**Mean nearest-neighbour distance, band gap and formation energy in a set of crystals of space group C2**

This section reports calculated mean nearest-neighbour distance, band gap and formation energy for 13 crystals of space group C2. All values come from PBEsol calculations carried out in GPAW.

| crystal | mean nearest-neighbour distance (Å) | band gap (eV) | formation energy (eV/atom) |
|---|---|---|---|
| LaYTa2O8 | 1.9780 | 3.91 | -3.2880 |
| Ti3GeO8 | 1.7840 | 3.59 | -2.6377 |
| TiSnO4 | 1.8599 | 2.36 | -2.1567 |
| GeSnSe2S2 | 2.3123 | 1.53 | -0.2947 |
| Al3GaOs2 | 2.5792 | 0.46 | -0.4426 |
| In2CuAuSn6 | 2.7567 | 0.00 | -0.0746 |
| TaAl2W3Mo2 | 2.5588 | 0.00 | -0.1592 |
| Ta2SiGe3 | 2.6037 | 0.00 | -0.3273 |
| W2MoSi4Ge2 | 2.5700 | 0.00 | -0.2833 |
| Ti2CuW3 | 2.6251 | 0.00 | 0.2195 |
| Li3AgPt2H4 | 1.8298 | 0.00 | -0.3481 |
| Nb4AsP3 | 2.5253 | 0.00 | -1.0161 |
| Zr2SiGe3 | 2.7002 | 0.00 | -0.6488 |

The formation energy and the band gap broadly move in opposite directions: entries whose formation energy is higher mostly have a band gap that is smaller. One departure from the trend involves GeSnSe2S2 and Nb4AsP3. The formation energy is -0.2947 eV/atom for GeSnSe2S2 and -1.0161 eV/atom for Nb4AsP3, whereas the band gap is 1.53 eV and 0.00 eV respectively, so the band gap of GeSnSe2S2 is larger despite its higher formation energy. The formation energy ranges from -3.2880 eV/atom for LaYTa2O8 up to 0.2195 eV/atom for Ti2CuW3. Among the crystals that contain oxygen, 3 in all, the mean formation energy comes to -2.6941 eV/atom, whereas the other entries give a mean of -0.3375 eV/atom. Some of the crystals considered exist only on paper, and calculations of this type give no indication of whether all of them can be made.